Properties of crystals of the Cu3Au type: lattice parameter a and bulk modulus

The table below gives the lattice parameter a and bulk modulus of 16 crystals of the Cu3Au type, all calculated with PET-OMAD-S in UPET 0.3.1.

```
crystal   a (Å)  bulk modulus (GPa)
LiIn3    4.4731               39.63
Pt3Sn    4.0035              205.25
LiPd3    3.8137              145.32
Pt3Rh    3.8806              271.71
Pd3Ru    3.8426              223.54
Rh3Ir    3.7915              297.28
Mg3Sb    4.4762               45.74
NaGe3    4.2170               52.45
Pd3Pt    3.8806              220.45
Pt3Ru    3.8760              279.24
Au3Rh    3.9986              188.00
LaHg3    4.6755               48.01
AlAu3    4.0361              144.35
Mg3Bi    4.5645               43.77
Ag3Rh    3.9831              145.78
ZnAg3    3.9903              110.58
```

In this table the highest bulk modulus belongs to Rh3Ir (297.28 GPa) and the lowest to LiIn3 (39.63 GPa). The bulk modulus and the lattice parameter a broadly move in opposite directions: where the former is higher, the latter is usually smaller. Compared with LiPd3, Pt3Rh has the higher bulk modulus (271.71 GPa against 145.32 GPa) and yet the larger lattice parameter a (3.8806 Å against 3.8137 Å). Averaged over the 4 crystals that contain platinum, the bulk modulus is 244.16 GPa. The remaining crystals average 123.70 GPa.